**Shear modulus, longitudinal speed of sound and bulk modulus in crystals of space group Pmc2_1 from calculations**

The table below gives the shear modulus, longitudinal speed of sound and bulk modulus for 15 crystals of space group Pmc2_1. All numbers come from PET-OMat-S calculations run in UPET 0.3.1.

| crystal | shear modulus (GPa) | longitudinal speed of sound (km/s) | bulk modulus (GPa) |
|---|---|---|---|
| TiWO5 | 11.37 | 2.832 | 20.15 |
| Al2SbAs | 32.14 | 5.093 | 58.19 |
| AlGaSbN | 26.65 | 4.654 | 76.58 |
| HfVO4 | 24.00 | 5.012 | 77.58 |
| NiPdSn2 | 31.40 | 3.938 | 98.52 |
| Al2PN | 64.15 | 8.671 | 120.40 |
| PdPtGe2 | 46.40 | 4.187 | 131.88 |
| Hf2SiGe | 75.64 | 4.736 | 138.37 |
| ZrHfSi2 | 88.70 | 5.809 | 143.50 |
| VWGe4 | 95.48 | 5.434 | 143.88 |
| Co4GeSn | 63.58 | 5.170 | 163.69 |
| PdIrSi2 | 79.95 | 5.332 | 177.17 |
| NiIrSi2 | 81.90 | 5.559 | 185.55 |
| PtIrSi2 | 84.31 | 4.995 | 195.94 |
| FePtB2 | 61.16 | 4.930 | 209.40 |

When the bulk modulus is higher, the shear modulus is usually higher too. Comparing FePtB2 and ZrHfSi2 shows an exception. The bulk modulus is higher for FePtB2 (209.40 GPa) than for ZrHfSi2 (143.50 GPa). The shear modulus, however, is lower for FePtB2 (61.16 GPa) than for ZrHfSi2 (88.70 GPa).

The series NiIrSi2 81.90 GPa, PdIrSi2 79.95 GPa, PtIrSi2 84.31 GPa follows one group of the periodic table downward. The shear modulus goes up and down along this series. The table spans values of the shear modulus from 11.37 GPa to 95.48 GPa. The top value is found for VWGe4. The bottom value is found for TiWO5.